### Crystals of space group P31m, calculated volume per atom, density and band gap

Below are volume per atom, density and band gap of 13 crystals of space group P31m. All values were calculated in Quantum ESPRESSO with PBE.

```json
[
  {"crystal": "TaVN2", "volume per atom (Å³)": 10.488, "density (g/cm³)": 10.3, "band gap (eV)": 0.00},
  {"crystal": "HfAlN", "volume per atom (Å³)": 13.494, "density (g/cm³)": 9.0, "band gap (eV)": 0.00},
  {"crystal": "AlCoMo", "volume per atom (Å³)": 13.665, "density (g/cm³)": 7.4, "band gap (eV)": 0.00},
  {"crystal": "Cd2BiAsTe6", "volume per atom (Å³)": 32.561, "density (g/cm³)": 6.5, "band gap (eV)": 0.00},
  {"crystal": "Zn3Pb3TeSe3S2", "volume per atom (Å³)": 30.195, "density (g/cm³)": 5.7, "band gap (eV)": 0.92},
  {"crystal": "AlGa2In3Sb6", "volume per atom (Å³)": 33.117, "density (g/cm³)": 5.2, "band gap (eV)": 0.00},
  {"crystal": "AlGa2In3As6", "volume per atom (Å³)": 26.590, "density (g/cm³)": 5.0, "band gap (eV)": 0.00},
  {"crystal": "Mg2Zn3CdO6", "volume per atom (Å³)": 12.929, "density (g/cm³)": 4.8, "band gap (eV)": 1.24},
  {"crystal": "Al2Ga3InP3N3", "volume per atom (Å³)": 16.294, "density (g/cm³)": 4.4, "band gap (eV)": 0.00},
  {"crystal": "MgZn2Si3N6", "volume per atom (Å³)": 10.861, "density (g/cm³)": 4.1, "band gap (eV)": 0.92},
  {"crystal": "AlGa2In3P6", "volume per atom (Å³)": 23.531, "density (g/cm³)": 4.1, "band gap (eV)": 0.85},
  {"crystal": "Mg2ZnSi3N6", "volume per atom (Å³)": 10.970, "density (g/cm³)": 3.6, "band gap (eV)": 1.19},
  {"crystal": "AlB5N6", "volume per atom (Å³)": 6.643, "density (g/cm³)": 3.4, "band gap (eV)": 5.21}
]
```

The density is highest for TaVN2 (10.3 g/cm³) and lowest for AlB5N6 (3.4 g/cm³). On the whole, the band gap is smaller where the density is higher.

Zn3Pb3TeSe3S2 is an exception: its density is higher than that of Al2Ga3InP3N3 (5.7 g/cm³ against 4.4 g/cm³), yet its band gap is larger (0.92 eV against 0.00 eV). Along AlGa2In3P6 4.1 g/cm³, AlGa2In3As6 5.0 g/cm³, AlGa2In3Sb6 5.2 g/cm³, where one element descends its group, the density rises steadily. The mean density is 4.2 g/cm³ among the 3 crystals that contain magnesium and 6.1 g/cm³ among the others.